Below are 15 crystals that contain zinc with their band gap, formation energy and volume per atom, each calculated with r2SCAN+D3(BJ) using VASP.

```
crystal    structure  band gap (eV)  formation energy (eV/atom)  volume per atom (Å³)
Zn2PBr          P3m1            0.2                       −0.52                  23.3
Zn2SO4          P2/c            3.1                       −1.33                  13.6
Zn2PCl          P3m1            0.0                       −0.55                  21.9
MgZnO2          P3m1            2.3                       −2.32                  11.7
ZnSnTeSe       P-6m2            0.5                       −0.23                  34.3
MgZnSn2O4       P4mm            1.5                       −1.70                  14.3
ZnTeCl          Pmma            0.0                       −0.74                  26.8
ZnGeN2          P3m1            0.0                       −0.19                  11.5
ZnSnO2        P4/nmm            1.5                       −1.34                  14.5
MgZnI4          P2/m            2.4                       −1.14                  33.1
ZnCdC2N4        R-3m            2.7                       −0.10                  11.8
K2ZnSiH8        P3m1            2.7                       −0.06                  17.1
ZnGa2S4        I-42m            2.6                       −0.94                  20.3
ZnCdSn2O4       Imm2            1.0                       −1.23                  16.4
K3ZnH5        I4/mcm            4.2                       −0.34                  16.6
```

For ZnCdSn2O4 and K3ZnH5, the volume per atom hardly differs (16.4 Å³ against 16.6 Å³), whereas the band gap does (1.0 eV against 4.2 eV). In this table there is no clear relation between the volume per atom and the band gap.